### Calculated isotopically pure lattice thermal conductivity at 300 K and phonon-limited electron mobility at 300 K of crystals that contain nitrogen

The table below lists the isotopically pure lattice thermal conductivity at 300 K and phonon-limited electron mobility at 300 K of 12 crystals that contain nitrogen, as calculated with PBEsol in Quantum ESPRESSO. For the mobility, the bands were fitted to HSE06 in VASP, and the electron–phonon couplings come from a GGA in Quantum ESPRESSO.

| crystal | lattice thermal conductivity at 300 K, single isotopes (W/(m K)) | electron mobility at 300 K (cm²/(V s)) |
|---|---|---|
| Li2ZrN2 (P-3m1) | 13.8 | 39 |
| Sr3SbN (Pm-3m) | 2.5 | 142 |
| Sc2InN3 (P-3m1) | 11.9 | 194 |
| Zr2SN2 (P-3m1) | 15.8 | 206 |
| Sc2InN3 (I4/mmm) | 15.9 | 313 |
| Sc2GaN3 (P-3m1) | 11.1 | 383 |
| Al2InN3 (P-3m1) | 14.0 | 476 |
| Sc2AlN3 (P-3m1) | 22.8 | 582 |
| ScInN2 (P-4m2) | 55.2 | 597 |
| AlN (zinc blende) | 277.5 | 604 |
| ScGaN2 (P-4m2) | 52.0 | 607 |
| AlB3N4 (P-43m) | 143.5 | 746 |

- Of the crystals listed, AlN has the highest isotopically pure lattice thermal conductivity at 300 K (277.5 W/(m K)), while Sr3SbN has the lowest isotopically pure lattice thermal conductivity at 300 K (2.5 W/(m K)).
- As a rule, though not without exceptions, the isotopically pure lattice thermal conductivity at 300 K is higher for those crystals whose phonon-limited electron mobility at 300 K is higher.
- An exception to this is found in Sc2GaN3 and Li2ZrN2. The phonon-limited electron mobility at 300 K of Sc2GaN3 is higher (383 cm²/(V s) against 39 cm²/(V s)), yet its isotopically pure lattice thermal conductivity at 300 K is lower, at 11.1 W/(m K) compared with 13.8 W/(m K).
- The series Sc2AlN3 22.8 W/(m K), Sc2GaN3 11.1 W/(m K), Sc2InN3 (P-3m1) 11.9 W/(m K) may be considered. A single element is replaced by the next one down its group each time, yet no steady trend in isotopically pure lattice thermal conductivity at 300 K is found.